Results for crystals that contain copper: Young's modulus and mean nearest-neighbour distance

Calculations with PET-OMat-S, carried out in UPET, provided the Young's modulus and mean nearest-neighbour distance of the 13 crystals that contain copper given in the table.

```json
[
  {"crystal": "InCuAu2Sn2 (Immm)", "Young's modulus (GPa)": 32.1, "mean nearest-neighbour distance (Å)": 2.821},
  {"crystal": "GaCuHg2Te4 (I-4)", "Young's modulus (GPa)": 46.1, "mean nearest-neighbour distance (Å)": 2.678},
  {"crystal": "NiCuTe2 (R-3m)", "Young's modulus (GPa)": 68.0, "mean nearest-neighbour distance (Å)": 2.664},
  {"crystal": "ZrNbCu2 (Pmma)", "Young's modulus (GPa)": 72.7, "mean nearest-neighbour distance (Å)": 2.618},
  {"crystal": "Cu3AgPt (Cm)", "Young's modulus (GPa)": 96.4, "mean nearest-neighbour distance (Å)": 2.571},
  {"crystal": "CoCu4Ag2Rh (P4/nmm)", "Young's modulus (GPa)": 107.9, "mean nearest-neighbour distance (Å)": 2.622},
  {"crystal": "MgFeCuMo (P4mm)", "Young's modulus (GPa)": 132.7, "mean nearest-neighbour distance (Å)": 2.612},
  {"crystal": "Ta2CoCuSn2 (P3m1)", "Young's modulus (GPa)": 135.7, "mean nearest-neighbour distance (Å)": 2.621},
  {"crystal": "Ni2CuSn (Amm2)", "Young's modulus (GPa)": 138.6, "mean nearest-neighbour distance (Å)": 2.570},
  {"crystal": "CoCu3 (Pmmm)", "Young's modulus (GPa)": 154.0, "mean nearest-neighbour distance (Å)": 2.503},
  {"crystal": "CoCu3 (Cmmm)", "Young's modulus (GPa)": 158.1, "mean nearest-neighbour distance (Å)": 2.486},
  {"crystal": "Cu3Pt (Cu3Au type)", "Young's modulus (GPa)": 167.6, "mean nearest-neighbour distance (Å)": 2.628},
  {"crystal": "Al6Co2Ni2CuPt (Pmm2)", "Young's modulus (GPa)": 177.5, "mean nearest-neighbour distance (Å)": 2.507}
]
```

- In general, a higher Young's modulus is accompanied by a smaller mean nearest-neighbour distance.
- Counter to this tendency, the mean nearest-neighbour distance of Cu3Pt (2.628 Å) is larger than that of Cu3AgPt (2.571 Å), even though the Young's modulus of Cu3Pt is higher (167.6 GPa vs 96.4 GPa).
- With 177.5 GPa, Al6Co2Ni2CuPt has the highest Young's modulus of all crystals in the table, whereas the Young's modulus of InCuAu2Sn2 is lowest, at 32.1 GPa.
- A mean Young's modulus of 146.6 GPa is obtained for the 5 crystals that contain cobalt, compared with 94.3 GPa for the rest.